### Calculated mean nearest-neighbour distance, band gap and formation energy of crystals that contain hafnium

For 8 crystals that contain hafnium, the mean nearest-neighbour distance, band gap and formation energy were calculated with PBE+D3(BJ), using VASP, and are collected in the table below.

| crystal | mean nearest-neighbour distance (Å) | band gap (eV) | formation energy (eV/atom) |
|---|---|---|---|
| ZrHf3Se3S5 (Pm) | 2.5669 | 0.446 | -1.56 |
| HfSbCl (P3m1) | 2.7315 | 0.000 | -0.88 |
| ZrHf3N4Cl4 (Cm) | 2.3171 | 2.054 | -1.98 |
| HfSn2SeS5 (P3m1) | 2.5841 | 0.630 | -0.88 |
| ZrHfS6 (Pm) | 2.3347 | 1.007 | -1.38 |
| HfW2MoS8 (P-6m2) | 2.4380 | 0.000 | -1.04 |
| Zr2HfTaTe8 (P2/m) | 2.8495 | 0.000 | -0.71 |
| Hf2VSe6 (C2/m) | 2.5833 | 0.000 | -1.07 |

There is a general trend in the table. When the band gap is larger, the mean nearest-neighbour distance is in most cases smaller. Not every pair follows the tendency. HfSn2SeS5 has the larger band gap (0.630 eV, compared with 0.000 eV for HfW2MoS8), yet its mean nearest-neighbour distance is larger (2.5841 Å, compared with 2.4380 Å).